The table lists band gap, mean nearest-neighbour distance and bulk modulus for 14 crystals of space group P31m. All values were calculated with PBE in VASP.

```
crystal      band gap (eV)  mean nearest-neighbour distance (Å)  bulk modulus (GPa)
Al6As5P               1.77                               2.4421               69.15
Si5Sn                 0.26                               2.3992               75.61
Ga6P5N                0.57                               2.2126               85.47
Al6As3PN2             0.00                               2.1386               91.01
TiWN                  0.00                               2.0815              271.66
Sc5AlN6               0.75                               2.0616              159.98
Al2GaIn3N6            0.70                               1.9758              146.59
Mg3SiSn2N6            0.00                               1.9178              126.38
Si5SnC6               2.47                               1.9150              195.93
ZrSi5C6               1.32                               1.9055              197.09
Zn5BeO6               1.23                               1.8583              139.06
Zn3Si2GeN6            0.00                               1.8122              157.86
Al2GaB3P3N3           1.00                               1.7797              160.90
B6AsP2N3              0.47                               1.7106              202.76
```

9 crystals contain nitrogen. Their mean band gap is 0.39 eV. For the others it is 1.41 eV. The mean nearest-neighbour distance varies without clear relation to the band gap.